**Crystals that contain titanium: formation energy and mean nearest-neighbour distance**

The following 16 crystals that contain titanium were calculated with vdW-DF-cx in VASP, and the table reports their formation energy and mean nearest-neighbour distance.

| crystal | structure | formation energy (eV/atom) | mean nearest-neighbour distance (Å) |
|---|---|---|---|
| Ti3Cu | Cu3Au type | 0.009 | 2.776 |
| Ti3Cu2Mo | P-3m1 | -0.090 | 2.647 |
| TiFe2Co2Ni7 | P-4m2 | -0.168 | 2.456 |
| TiNbAl10 | P312 | -0.194 | 2.800 |
| Ti3Au | Cu3Au type | -0.269 | 2.845 |
| Ti2Pd | P4/nmm | -0.326 | 2.659 |
| Ti3Al2Mo | P-3m1 | -0.373 | 2.680 |
| Ti3MoGe2 | P-3m1 | -0.544 | 2.609 |
| Hf2TiSi3 | P-3m1 | -0.551 | 2.594 |
| Ti2SiGe | Pmmm | -0.555 | 2.615 |
| Ti2TaRu3 | P4/mmm | -0.615 | 2.657 |
| Ti3Te5Se | R3 | -0.797 | 2.657 |
| Hf2TiC3 | P-3m1 | -1.006 | 2.250 |
| TiTaN2 | Imm2 | -1.518 | 2.176 |
| Zr2Ti2CN3 | R-3m | -1.690 | 2.200 |
| Hf2TiN3 | P-3m1 | -1.982 | 2.197 |

Crystals with a higher formation energy tend to have a larger mean nearest-neighbour distance as well, although the trend is not without exceptions. TiFe2Co2Ni7 and Ti2TaRu3 run counter to this tendency. TiFe2Co2Ni7 has the higher formation energy of the two, -0.168 eV/atom against -0.615 eV/atom, but a smaller mean nearest-neighbour distance, 2.456 Å against 2.657 Å. The largest mean nearest-neighbour distance in the table belongs to Ti3Au (2.845 Å), and the smallest to TiTaN2 (2.176 Å).